# Densities of crystals of two elements

Here we compare densities for 20 crystals of two elements. The values come from calculations with PBE, run in the unnamed plane-wave code. Mean atomic mass needs no calculation. The formula alone gives it.

| crystal | mean atomic mass (u) | density (g/cm³) |
|---|---|---|
| GaN (WC type) | 41.9 | 6.7 |
| Cd2C (P6mm) | 78.9 | 6.6 |
| WTe (P4/mmm) | 155.7 | 13.9 |
| W2C3 (P6_3/mmc) | 80.7 | 13.8 |
| BF (Cmme) | 14.9 | 2.1 |
| PtSe2 (rutile) | 117.7 | 8.7 |
| NaH6 (Pm-3m) | 4.1 | 1.0 |
| CdS5 (C2) | 45.5 | 2.6 |
| RhC3 (I4/mmm) | 34.7 | 6.7 |
| BP2 (fluorite) | 24.3 | 3.3 |
| SiC (P6_3mc) | 20.0 | 3.2 |
| Zn2Pt (I4/mmm) | 108.6 | 12.2 |
| Zn4O (P-3m1) | 55.5 | 6.8 |
| Ca8H (I-4m2) | 35.7 | 1.6 |
| RuW2 (I4/mmm) | 156.2 | 16.6 |
| HgH (Cmce) | 100.8 | 9.1 |
| WC (P4/mmm) | 97.9 | 12.4 |
| PtB (NiAs type) | 102.9 | 14.4 |
| CoOs2 (P6/mmm) | 146.5 | 17.5 |
| ZrSi2 (I-4m2) | 49.1 | 4.2 |

There is a tendency here. Crystals with a higher mean atomic mass mostly show a higher density too. Take PtSe2 and W2C3. PtSe2 has the higher mean atomic mass, 117.7 u against 80.7 u. But its density is lower, 8.7 g/cm³ against 13.8 g/cm³. Why is PtSe2 less dense than W2C3? Its atoms are heavier, but they take up more room. The volume per atom is 22.4 Å³ for PtSe2 and 9.7 Å³ for W2C3. Since density is mass over volume per atom, the larger volume decides it. A mean density of 14.2 g/cm³ holds for the 4 crystals that contain tungsten. The remaining crystals average 6.7 g/cm³.

With PBE, volumes tend to be slightly too large. The densities are then slightly too low.